### Crystals of space group P-1 that contain sulfur: lattice parameter b, lattice parameter a and band gap

The table lists the lattice parameter b, lattice parameter a and band gap of 10 crystals of space group P-1 that contain sulfur, calculated with PBEsol in VASP 6.6.1. The mean atomic mass is not a calculated result. It follows from the formula.

```
crystal      b (Å)  mean atomic mass (u)  a (Å)  band gap (eV)
TaVS5        6.806                 56.03   5.55          0.000
Ta2NbWS8     6.523                 74.59   5.96          0.000
Nb4S5O5      6.154                 43.71   5.38          0.000
Ta4S5O5      6.077                 68.86   5.62          0.000
Zn2NiCuS8    5.770                 42.46   5.71          0.000
PdPt3Se4S4   5.653                 94.65   5.53          0.603
PdPtSe2S2    5.651                 87.26   5.55          0.394
Sb4S5O5      5.226                 51.95   5.17          0.000
ZnCuH4S2O10  5.223                 19.84   5.00          0.594
ZnH2SO5      5.109                 19.94   5.10          4.430
```

Lattice parameter a and lattice parameter b mostly rise together: a larger lattice parameter a usually means a larger lattice parameter b. This does not hold for Zn2NiCuS8 and TaVS5. The lattice parameter a of Zn2NiCuS8, 5.71 Å, exceeds the 5.55 Å of TaVS5, but the lattice parameter b of Zn2NiCuS8 is smaller: 5.770 Å against 6.806 Å. The tendency fails for PdPtSe2S2 and Nb4S5O5 too: with 5.55 Å against 5.38 Å, PdPtSe2S2 has the larger lattice parameter a, but with 5.651 Å against 6.154 Å, its lattice parameter b is smaller than that of Nb4S5O5. Range of the lattice parameter a: from 5.00 Å for ZnCuH4S2O10 to 5.96 Å for Ta2NbWS8. For the 5 crystals that contain oxygen, the lattice parameter a averages 5.25 Å. For the remaining crystals it averages 5.66 Å.